# A table of Debye temperature and mean nearest-neighbour distance for crystals of three elements

The following table gives calculated values for the Debye temperature and mean nearest-neighbour distance of 11 crystals of three elements. The calculations were carried out in MACE 0.3.16 with MACE-MPA-0.

```
crystal	structure	elastic Debye temperature (K)	mean nearest-neighbour distance (Å)
AlSbO3	cubic perovskite	586.0	2.054
Hf3CN2	Immm	532.6	2.266
Zr3Si3N8	C2	515.2	1.813
Zr2SeC	P6_3/mmc	466.1	2.461
TiSn3O8	C222	424.4	2.018
Co2NiCu2	Immm	422.3	2.490
NiCu3Ru2	P-3m1	381.6	2.565
Al5CoPd3	Imm2	367.2	2.507
Hf5As5O2	C2/m	283.0	2.394
Si3GeSn2	F222	221.1	2.665
PdPtSe4	P2_1/c	218.1	2.554
```

In most cases, a crystal whose mean nearest-neighbour distance is larger has a Debye temperature that is lower. Not every crystal fits this picture. For AlSbO3 the mean nearest-neighbour distance is 2.054 Å, which is larger than the 1.813 Å of Zr3Si3N8, but for Zr3Si3N8 the Debye temperature is 515.2 K, and that of AlSbO3, 586.0 K, is higher. A further exception concerns Hf3CN2 and TiSn3O8: Hf3CN2 has the larger mean nearest-neighbour distance (2.266 Å against 2.018 Å), yet its Debye temperature is higher than that of TiSn3O8 (532.6 K against 424.4 K).